The table below lists the elastic constant C12, elastic constant C33, elastic constant C11 and estimated Vickers hardness of 11 crystals of space group R3m. All values were calculated with PET-OMAD-S+D3(BJ) using UPET 0.3.1.

| crystal | C12 (GPa) | C33 (GPa) | C11 (GPa) | estimated Vickers hardness (GPa) |
|---|---|---|---|---|
| In7Sb2As5 | 38.84 | 99 | 88.71 | 3.42 |
| AlGa4Sb5 | 36.01 | 102 | 95.00 | 4.00 |
| AlIn4As5 | 43.33 | 111 | 102.49 | 4.00 |
| Al7Sb2As5 | 43.75 | 128 | 112.71 | 4.84 |
| Ga7Sb2As5 | 40.12 | 128 | 114.16 | 5.12 |
| Al4SbAs3 | 44.27 | 129 | 113.50 | 4.91 |
| Ga5As4P | 47.40 | 143 | 134.36 | 5.89 |
| Al2AsP | 54.79 | 147 | 140.20 | 5.82 |
| Ga3In2P5 | 50.94 | 151 | 130.79 | 5.51 |
| Al5AsP4 | 57.34 | 157 | 147.96 | 6.18 |
| GaAlP2 | 56.41 | 164 | 153.52 | 6.61 |

In general, a higher estimated Vickers hardness is accompanied by a higher elastic constant C11, although the relation is not strict. An exception is provided by Ga5As4P and Al2AsP. The estimated Vickers hardness is higher for Ga5As4P, at 5.89 GPa compared with 5.82 GPa, yet the elastic constant C11 of Ga5As4P is lower, at 134.36 GPa compared with 140.20 GPa. When one element is exchanged for its heavier homologue down the group, as in Al7Sb2As5 4.84 GPa, Ga7Sb2As5 5.12 GPa, In7Sb2As5 3.42 GPa, the estimated Vickers hardness does not change in a single direction. The highest estimated Vickers hardness in the table is found for GaAlP2 (6.61 GPa), and the lowest estimated Vickers hardness for In7Sb2As5 (3.42 GPa). A mean estimated Vickers hardness of 6.00 GPa is obtained for the 5 crystals that contain phosphorus, as compared with 4.38 GPa for the others.